## Crystals of three elements: refractive index and birefringence

The refractive index and birefringence shown for these 15 crystals of three elements come from AK13 calculations run in VASP 6.6.1. All structures come from an earlier relaxation with r2SCAN.

```
crystal         structure  long-wavelength refractive index  birefringence, extraordinary less ordinary index
Ca2MgO3             P-3m1                              1.81                                           -0.0006
CdSiO3                R-3                              1.89                                            0.1018
Ca2ZnO3             P-3m1                              1.94                                           -0.0378
Ca2CdO3             P-3m1                              1.95                                           -0.0309
CdCN2                R-3m                              1.97                                            0.6730
HfCdO3                R-3                              2.00                                           -0.0927
BaSnO3   cubic perovskite                              2.05                                            0.0000
ZrHfO4              P-4m2                              2.20                                           -0.1240
CaAl2C2             P-3m1                              2.77                                            0.1135
SrAl2C2             P-3m1                              2.82                                            0.1111
ZrIrSb       half-Heusler                              3.91                                            0.0000
TiIrSb       half-Heusler                              4.10                                            0.0000
NbRuP        half-Heusler                              4.53                                            0.0000
NbRuAs       half-Heusler                              4.60                                            0.0000
NbRuBi       half-Heusler                              4.92                                            0.0000
```

The birefringence ranges from -0.1240 for ZrHfO4 to 0.6730 for CdCN2. No clear link between the refractive index and the birefringence appears in these data. For the 3 crystals that contain carbon, the mean birefringence comes to 0.2992. For the others it comes to -0.0154. A near match in refractive index (1.94 for Ca2ZnO3, 1.97 for CdCN2) comes with a clear gap in birefringence (-0.0378 against 0.6730).